# Tabulated volume per atom and density of crystals that contain tungsten

The table below lists the volume per atom and density of 7 crystals that contain tungsten, as calculated with PBE in the unnamed plane-wave code. It should be kept in mind that the mean atomic mass follows from the composition and was not calculated.

| crystal | structure | volume per atom (Å³) | mean atomic mass (u) | density (g/cm³) |
|---|---|---|---|---|
| Zr3WO8 | P1 | 11.6 | 48.79 | 7.0 |
| Hf4WSi5 | R-3m | 18.5 | 103.82 | 9.3 |
| WSiGe | Pmmn | 14.5 | 94.85 | 10.8 |
| TiWN2 | R-3m | 9.9 | 64.93 | 10.9 |
| AlGaW2B2 | C2/m | 11.8 | 81.00 | 11.4 |
| WO2 | P2_1/c | 10.2 | 71.95 | 11.7 |
| NbW | P4/mmm | 17.0 | 138.37 | 13.5 |

The largest volume per atom in the table belongs to Hf4WSi5 (18.5 Å³). The smallest belongs to TiWN2 (9.9 Å³). In general, crystals with a larger volume per atom also have a higher mean atomic mass, although the relation is not strict. One exception is Zr3WO8, compared with TiWN2. Although the volume per atom of Zr3WO8 is larger (11.6 Å³ against 9.9 Å³), its mean atomic mass (48.79 u) is lower than that of TiWN2 (64.93 u).